**Formation energy, density of states near the Fermi level and Fermi velocity for a set of crystals of space group Pmm2**

The table below lists the formation energy, density of states near the Fermi level and Fermi velocity of 14 crystals of space group Pmm2, all of which were calculated with PBEsol in CP2K 2026.2.

| crystal | formation energy (eV/atom) | DOS within 0.2 eV of the Fermi level (states/eV per atom) | mean Fermi velocity (×10⁵ m/s) |
|---|---|---|---|
| In3Au | -0.01 | 0.43 | 12.4 |
| InAu3 | -0.10 | 0.29 | 11.1 |
| AgAu3 | -0.03 | 0.31 | 10.9 |
| ZnHg2Pd | -0.11 | 0.33 | 9.1 |
| TiNbSi2 | -0.50 | 0.57 | 4.6 |
| CoPtW2 | -0.09 | 0.56 | 4.6 |
| TaNbCN | -0.88 | 0.52 | 3.8 |
| IrMo3 | 0.06 | 1.02 | 3.7 |
| CsGaTeSe | -0.56 | 0.18 | 3.4 |
| NiPtMo2 | -0.19 | 0.81 | 3.3 |
| TiSnPbC | 1.03 | 0.59 | 3.1 |
| TiMoSnC | 0.82 | 1.09 | 2.3 |
| TiVN2 | -1.53 | 0.77 | 2.2 |
| AuPd3 | 0.00 | 1.73 | 2.1 |

There is a general tendency for the density of states near the Fermi level to be lower where the Fermi velocity is higher, even if not every crystal follows it. The comparison between In3Au and CsGaTeSe runs the other way. Although the Fermi velocity of In3Au is higher, at 12.4 ×10⁵ m/s against 3.4 ×10⁵ m/s, its density of states near the Fermi level is higher, at 0.43 states/eV per atom against 0.18 states/eV per atom. For the rest of the table the mean density of states near the Fermi level is 0.57 states/eV per atom, whereas for the 3 crystals that contain molybdenum it is 0.97 states/eV per atom.